## Crystals that contain gallium compared by density and volume per atom

Collected here are 9 crystals that contain gallium together with their density and volume per atom, as calculated in the chgnet package with CHGNet 0.3.0. Only the mean atomic mass is not a calculated result. It is obtained from the formula.

\begin{tabular}{lrrr}
\hline
crystal & density (g/cm³) & volume per atom (Å³) & mean atomic mass (u) \\
\hline
LiGa (Fd-3m) & 4.120 & 15.4 & 38.3 \\
GaInCu2Se4 (I-4) & 5.436 & 24.0 & 78.4 \\
AlGa3In2As6 (P3m1) & 4.940 & 25.6 & 76.3 \\
AlGaIn4N6 (P3) & 6.214 & 14.3 & 53.3 \\
GaInO3 (Cm) & 6.135 & 12.6 & 46.5 \\
BaLaGaO4 (I4mm) & 6.676 & 14.6 & 58.6 \\
Ga2CdTe4 (I-4) & 5.299 & 34.1 & 108.9 \\
La2GaFeO6 (R-3) & 6.723 & 12.3 & 49.9 \\
GaIn3N4 (P3m1) & 6.516 & 15.0 & 58.8 \\
\hline
\end{tabular}

Of the crystals in the table, La2GaFeO6 has the highest density, at 6.723 g/cm³, while LiGa has the lowest, at 4.120 g/cm³. On the whole, the density is lower where the volume per atom is larger, although the rule is not strict. Not every pair fits, however. Compared with GaInO3, BaLaGaO4 has the larger volume per atom, 14.6 Å³ against 12.6 Å³, and still its density of 6.676 g/cm³ is higher than the 6.135 g/cm³ of GaInO3. Comparing BaLaGaO4 with GaInO3, the larger volume per atom of BaLaGaO4 would by itself lower its density, but its atoms are heavier on average, at 58.6 u against 46.5 u. As density is the mean atomic mass over the volume per atom, this difference in mass is what makes BaLaGaO4 the denser of the two. Another counterexample follows from comparing Ga2CdTe4 with LiGa. Although the volume per atom of Ga2CdTe4 is larger (34.1 Å³ against 15.4 Å³), the density of Ga2CdTe4 is higher, with 5.299 g/cm³ compared with 4.120 g/cm³ for LiGa. Density is the mean atomic mass divided by the volume per atom, so a crystal with roomier atoms can still be denser if those atoms are heavy enough. This is the case for Ga2CdTe4, whose atoms average 108.9 u against 38.3 u for LiGa. Among the crystals, 3 contain oxygen. Their density averages 6.511 g/cm³, while that of the others averages 5.421 g/cm³.

Calculations of this kind do not tell us whether all of these crystals can actually be made, and some of them exist only on paper.